The following table gives the maximum shift of a host atom and outward shift of the neighbours for 10 antimony vacancies. The values are results of PBE calculations run in VASP.

```
crystal,crystal structure,defect,max. shift of a host atom (Å),mean outward shift of neighbours (Å)
BiSb7,R3m,"Sb vacancy (site 1 of 3), cell of 31 atoms",0.6,-0.35
AlGaSbP,R3m,"Sb vacancy, cell of 27 atoms",0.6,-0.26
AlGa4Sb5,R3m,"Sb vacancy (site 3 of 5), cell of 29 atoms",0.7,-0.22
GaInSbAs,Pm,"Sb vacancy (next to 1 Ga and 3 In), cell of 31 atoms",0.6,-0.17
AlGa5Sb6,P3m1,"Sb vacancy (site 4 of 6), cell of 35 atoms",0.9,-0.10
AlGa4InSb6,P3m1,"Sb vacancy (site 1 of 6), cell of 35 atoms",0.9,-0.04
Sb4Te5Se,Cm,"Sb vacancy (site 3 of 4), cell of 29 atoms",0.2,0.00
Zr2Co2SbP,R3m,"Sb vacancy, cell of 23 atoms",0.1,0.06
PtSb,NiAs type,"Sb vacancy, cell of 31 atoms",0.1,0.09
Ti2Pb4Sb2O13,Imm2,"Sb vacancy, cell of 41 atoms",0.7,0.44
```

No clear relation between maximum shift of a host atom and outward shift of the neighbours can be seen in this table. Averaged over the 5 crystals that contain gallium, the outward shift of the neighbours is −0.16 Å. The average for the other crystals is 0.05 Å.